This memo covers 14 hydrogen interstitials in crystals that contain silicon. For each one the table gives the maximum shift of a host atom and defect formation energy, calculated with PET-MAD-S 1.6 in UPET 0.3.1.

| crystal | crystal structure | defect | max. shift of a host atom (Å) | defect formation energy (eV) |
|---|---|---|---|---|
| Si4Ge3C | Amm2 | H interstitial, cell of 33 atoms | 1.00 | -0.7 |
| SiGe2Pb | R3m | H interstitial, cell of 29 atoms | 0.47 | 0.7 |
| SiGe | Pm | H interstitial, cell of 33 atoms | 0.43 | 1.3 |
| Si | P6_3/mmc | H interstitial, cell of 37 atoms | 0.40 | 1.2 |
| Si7Sn | R3m | H interstitial, cell of 33 atoms | 0.26 | 1.3 |
| TiSiGe | Fdd2 | H interstitial, cell of 37 atoms | 0.22 | 0.6 |
| TiTaSi4 | Amm2 | H interstitial, cell of 31 atoms | 0.18 | 1.4 |
| W4Si7Ge | Amm2 | H interstitial, cell of 37 atoms | 0.17 | 1.4 |
| WSi2 | I4/mmm | H interstitial, cell of 28 atoms | 0.17 | 1.6 |
| Si4GeSn2C5 | P3m1 | H interstitial, cell of 37 atoms | 0.16 | 1.2 |
| HfSi2 | Cmcm | H interstitial, cell of 31 atoms | 0.13 | 1.0 |
| Ru4Si3Ge | R3 | H interstitial, cell of 33 atoms | 0.11 | 0.4 |
| HfTi7Si8 | Pm | H interstitial, cell of 33 atoms | 0.06 | 0.3 |
| Ta2Si | I4/mcm | H interstitial, cell of 25 atoms | 0.05 | 0.2 |

Of all entries, the H interstitial in WSi2 shows the highest defect formation energy (1.6 eV), while the H interstitial in Si4Ge3C shows the lowest defect formation energy (-0.7 eV). Maximum shift of a host atom and defect formation energy do not appear to be related in any obvious way here.